Effective hole mass, lattice parameter a and minimum direct gap for a set of crystals of space group P6_3mc that contain sulfur

For 9 crystals of space group P6_3mc that contain sulfur, effective hole mass, lattice parameter a and minimum direct gap were calculated with r2SCAN+D3(BJ) using GPAW. The results are given below.

| crystal | hole mass (mₑ) | a (Å) | minimum direct gap (eV) |
|---|---|---|---|
| GaInSeS | 0.3 | 3.8029 | 1.3 |
| SnSeS | 0.8 | 3.7403 | 1.4 |
| GaInS2 | 0.4 | 3.7147 | 1.5 |
| MoSeS | 0.8 | 3.2338 | 1.6 |
| WSeS | 0.7 | 3.2313 | 1.8 |
| Ga2SeS | 0.4 | 3.6725 | 1.8 |
| ZrS2 | 0.9 | 3.6699 | 1.8 |
| SnS2 | 1.3 | 3.6578 | 1.9 |
| HfS2 | 0.8 | 3.6321 | 2.2 |

HfS2 has the largest minimum direct gap, at 2.2 eV. GaInSeS has the smallest, at 1.3 eV. Where the minimum direct gap is larger, the lattice parameter a is usually smaller. The tendency does not hold for Ga2SeS compared with MoSeS. With minimum direct gap values of 1.8 eV and 1.6 eV, their lattice parameters a are 3.6725 Å and 3.2338 Å, so the lattice parameter a of Ga2SeS is larger. A second exception is SnS2 against WSeS: the minimum direct gap of SnS2 is larger (1.9 eV against 1.8 eV), yet its lattice parameter a is larger (3.6578 Å against 3.2313 Å). The 5 crystals that contain selenium have a mean minimum direct gap of 1.6 eV. For the others the mean is 1.9 eV.